The surface energy, work function and mean nearest-neighbour distance shown for these 16 films with (11-20) faces that contain silicon are calculated values, obtained with r2SCAN in the unnamed plane-wave code.

| crystal | crystal structure | film | surface energy (J/m²) | work function (eV) | mean nearest-neighbour distance (Å) |
|---|---|---|---|---|---|
| Si2GeC(11-20) | P3m1 | 5.1 Å | 0.76 | 5.2 | 1.978 |
| SiC(11-20) | R-3m | 7.7 Å | 2.76 | 5.0 | 1.687 |
| SiC2(11-20) | P3m1 | 7.3 Å | 2.44 | 4.9 | 1.663 |
| Si3C(11-20) | R3m | 16.5 Å | 0.81 | 4.8 | 2.002 |
| Si3GeSnC3(11-20) | P3m1 | 5.0 Å | 1.25 | 4.7 | 1.926 |
| Si5C3(11-20) | P3m1 | 4.8 Å | 1.60 | 4.7 | 1.817 |
| W2SiGe(11-20) | P-6m2 | 9.4 Å | 2.27 | 4.6 | 2.500 |
| TaSi2SnC2(11-20) | P3m1 | 9.3 Å | 1.57 | 4.5 | 2.027 |
| TiNiSi4(11-20) | R-3m | 3.6 Å | 1.55 | 4.3 | 2.295 |
| SiSn2Pb(11-20) | R3m | 4.5 Å | 0.59 | 4.3 | 2.766 |
| NbWSi2C4(11-20) | P3m1 | 4.7 Å | 2.07 | 4.3 | 1.890 |
| Ti2Pt2SiGe(11-20) | R3m | 6.2 Å | 2.21 | 4.3 | 2.477 |
| NbSi2(11-20) | P6_422 | 8.7 Å | 2.09 | 4.2 | 2.545 |
| LaAlSi2(11-20) | P-3m1 | 6.2 Å | 0.96 | 3.8 | 2.603 |
| Y2Sc2Si3(11-20) | P-6m2 | 9.4 Å | 1.10 | 3.7 | 2.660 |
| CaSiGe(11-20) | R3m | 11.8 Å | 1.02 | 3.1 | 2.605 |

- CaSiGe(11-20) has the smallest work function in the set, 3.1 eV, while that of Si2GeC(11-20) is the largest, at 5.2 eV.
- In most rows, mean nearest-neighbour distance and work function pull in opposite directions: a larger mean nearest-neighbour distance usually comes with a smaller work function.
- One pair that goes against it is W2SiGe(11-20) and NbWSi2C4(11-20). Although W2SiGe(11-20) has the larger mean nearest-neighbour distance, 2.500 Å compared with 1.890 Å, its work function of 4.6 eV is larger than the 4.3 eV of NbWSi2C4(11-20).
- Averaged over the 8 crystals that contain carbon, the work function comes to 4.8 eV. For the others it is 4.0 eV.